For 14 crystals that contain iridium, the following table gives the Poisson's ratio, mean nearest-neighbour distance and Young's modulus as calculated with PET-OMAD-S in UPET.

| crystal | structure | Poisson's ratio | mean nearest-neighbour distance (Å) | Young's modulus (GPa) |
|---|---|---|---|---|
| AgIr3 | Cu3Au type | 0.32 | 2.744 | 299 |
| CuIr | Pmmn | 0.32 | 2.584 | 263 |
| Al3Co2Ir | P-3m1 | 0.28 | 2.461 | 258 |
| Ir3Si2 | P-3m1 | 0.33 | 2.413 | 254 |
| IrSbS | P2_13 | 0.26 | 2.459 | 218 |
| SrGa2Ir3 | P6/mmm | 0.30 | 2.638 | 201 |
| Pt6RhIr | P-6m2 | 0.39 | 2.706 | 182 |
| IrGe | Pnma | 0.34 | 2.480 | 170 |
| LaIr2 | cubic Laves | 0.36 | 2.864 | 150 |
| Au3Pd2Ir | C2/m | 0.38 | 2.771 | 149 |
| CuIr | P-1 | 0.39 | 2.425 | 143 |
| Al3Cu2Ir | P4/mmm | 0.35 | 2.567 | 136 |
| Al4CuIr | I422 | 0.44 | 2.549 | 47 |
| AlCuIr | half-Heusler | 0.46 | 2.438 | 42 |

The Young's modulus ranges from 42 GPa for AlCuIr to 299 GPa for AgIr3. In most cases, a crystal with a higher Young's modulus has a lower Poisson's ratio.

AgIr3 and IrSbS go against this tendency: AgIr3 has the higher Young's modulus (299 GPa against 218 GPa), yet its Poisson's ratio is higher (0.32 against 0.26). Pt6RhIr and Al3Cu2Ir form a further exception: Pt6RhIr has the higher Young's modulus (182 GPa against 136 GPa), yet its Poisson's ratio of 0.39 is higher than the 0.35 of Al3Cu2Ir.